Crystals that contain gallium: band gap, mean nearest-neighbour distance, density and density of states near the Fermi level

For 13 crystals that contain gallium, the band gap, mean nearest-neighbour distance, density and density of states near the Fermi level listed here come from calculations with r2SCAN+D3(BJ), carried out in VASP.

```
crystal            band gap (eV)  mean nearest-neighbour distance (Å)  density (g/cm³)  DOS within 0.2 eV of the Fermi level (states/eV per atom)
GaB3P2N2 (Cm)                0.0                                1.630            3.275                                                       0.15
GaS (NiAs type)              0.0                                2.610            4.789                                                       0.28
Ga2In2AsN3 (Pm)              0.0                                2.026            5.692                                                       0.10
SrGa4 (I4/mmm)               0.0                                2.715            5.920                                                       0.18
GaAgTeSe (R3m)               0.0                                2.554            6.296                                                       0.67
GaInSe2 (P4/mmm)             0.0                                2.817            6.301                                                       0.36
GaHgSeS (R3m)                0.0                                2.490            6.649                                                       0.54
GaInTe2 (P4/mmm)             0.0                                3.013            6.668                                                       0.42
GaBiSb2Te6 (R3m)             0.0                                2.978            6.744                                                       0.12
GaSb (I-4m2)                 0.0                                2.824            6.942                                                       0.35
LiGaAg2 (Heusler)            0.0                                2.702            7.991                                                       0.25
Ga2CdBi2 (Cmmm)              0.0                                2.856            8.517                                                       0.46
Ga2CdPb2 (Cmmm)              0.0                                2.877            8.761                                                       0.45
```

- Of all the crystals listed, GaInTe2 has the largest mean nearest-neighbour distance, namely 3.013 Å, and GaB3P2N2 the smallest, namely 1.630 Å.
- In most cases, the crystals with the higher density are also the ones with the larger mean nearest-neighbour distance.
- Not every crystal follows suit. Although GaHgSeS exceeds SrGa4 in density, with 6.649 g/cm³ against 5.920 g/cm³, its mean nearest-neighbour distance of 2.490 Å is smaller than that of SrGa4, which is 2.715 Å.